For 16 films with (100) faces the table gives band gap, ionisation energy and electron affinity. The numbers were calculated with PBEsol, run in VASP.

```json
[
  {"crystal": "ZrTiO4(100)", "crystal structure": "Pmn2_1", "film": "3.9 Å", "band gap (eV)": 4.2, "ionisation energy (eV)": 7.6, "electron affinity (eV)": 3.394},
  {"crystal": "AlIn2Cu3O6(100)", "crystal structure": "C2/m", "film": "21.1 Å", "band gap (eV)": 0.2, "ionisation energy (eV)": 5.7, "electron affinity (eV)": 5.528},
  {"crystal": "Zn5Te2S3(100)", "crystal structure": "C2", "film": "17.8 Å", "band gap (eV)": 1.2, "ionisation energy (eV)": 5.5, "electron affinity (eV)": 4.305},
  {"crystal": "Al6SbAs2P3(100)", "crystal structure": "C2", "film": "12.0 Å", "band gap (eV)": 0.8, "ionisation energy (eV)": 5.3, "electron affinity (eV)": 4.500},
  {"crystal": "MgCd4Te3Se2(100)", "crystal structure": "I-4m2", "film": "6.7 Å", "band gap (eV)": 1.3, "ionisation energy (eV)": 5.2, "electron affinity (eV)": 3.892},
  {"crystal": "Ga3AsP2(100)", "crystal structure": "Imm2", "film": "7.8 Å", "band gap (eV)": 1.0, "ionisation energy (eV)": 5.2, "electron affinity (eV)": 4.169},
  {"crystal": "ZnCdHgTe3(100)", "crystal structure": "Imm2", "film": "6.7 Å", "band gap (eV)": 1.1, "ionisation energy (eV)": 5.1, "electron affinity (eV)": 3.907},
  {"crystal": "In2TeS(100)", "crystal structure": "Pmn2_1", "film": "6.3 Å", "band gap (eV)": 0.2, "ionisation energy (eV)": 5.0, "electron affinity (eV)": 4.785},
  {"crystal": "GaIn2As3(100)", "crystal structure": "Imm2", "film": "8.4 Å", "band gap (eV)": 0.9, "ionisation energy (eV)": 4.9, "electron affinity (eV)": 3.988},
  {"crystal": "Al5Sb2P3(100)", "crystal structure": "I-4m2", "film": "8.1 Å", "band gap (eV)": 0.5, "ionisation energy (eV)": 4.9, "electron affinity (eV)": 4.374},
  {"crystal": "Si2GeC(100)", "crystal structure": "Pmn2_1", "film": "10.1 Å", "band gap (eV)": 0.3, "ionisation energy (eV)": 4.9, "electron affinity (eV)": 4.629},
  {"crystal": "Si2Ge3Sn(100)", "crystal structure": "I-4m2", "film": "4.1 Å, H-capped", "band gap (eV)": 1.4, "ionisation energy (eV)": 4.7, "electron affinity (eV)": 3.297},
  {"crystal": "Sn4PbTe4Se(100)", "crystal structure": "I4/mmm", "film": "4.4 Å", "band gap (eV)": 0.9, "ionisation energy (eV)": 4.6, "electron affinity (eV)": 3.702},
  {"crystal": "Si2Ge(100)", "crystal structure": "C2/m", "film": "11.7 Å, H-capped", "band gap (eV)": 0.9, "ionisation energy (eV)": 4.5, "electron affinity (eV)": 3.670},
  {"crystal": "Ba2CaB2O6(100)", "crystal structure": "C2/m", "film": "12.6 Å", "band gap (eV)": 3.1, "ionisation energy (eV)": 4.1, "electron affinity (eV)": 0.925},
  {"crystal": "KCdSb(100)", "crystal structure": "P4/nmm", "film": "9.6 Å", "band gap (eV)": 0.4, "ionisation energy (eV)": 3.2, "electron affinity (eV)": 2.788}
]
```

The 3 crystals that contain oxygen have a mean band gap of 2.5 eV. For the others it is 0.8 eV. A larger electron affinity usually comes with a smaller band gap here, with some exceptions. Zn5Te2S3(100) breaks this: its electron affinity is larger than that of KCdSb(100), 4.305 eV against 2.788 eV, yet its band gap is larger, 1.2 eV against 0.4 eV.